This table covers 6 films that contain lanthanum. Their band gap and mean nearest-neighbour distance were calculated with r2SCAN+D3(BJ) using the unnamed plane-wave code.

\begin{tabular}{lrrrr}
\hline
crystal & crystal structure & film & band gap (eV) & mean nearest-neighbour distance (Å) \\
\hline
LaSe(110) & rock salt & 4.3 Å & 0.0 & 2.91 \\
La4S3N2(100) & Pnnm & 13.6 Å & 0.7 & 2.50 \\
LaSO(110) & Cmce & 13.4 Å & 2.1 & 2.23 \\
LaSbO4(010) & Pbcn & 12.9 Å & 3.5 & 2.02 \\
LaScO3(100) & Pnma & 5.8 Å & 3.8 & 2.08 \\
KLaHf2O6(100) & I-42m & 8.5 Å & 4.1 & 2.12 \\
\hline
\end{tabular}

In most cases, a crystal whose band gap is larger has a smaller mean nearest-neighbour distance. Against the trend, KLaHf2O6(100) combines a larger band gap than LaSbO4(010) (4.1 eV versus 3.5 eV) with a larger mean nearest-neighbour distance (2.12 Å versus 2.02 Å). Between LaSe(110), at 0.0 eV, and KLaHf2O6(100), at 4.1 eV, lie all other band gaps of the table.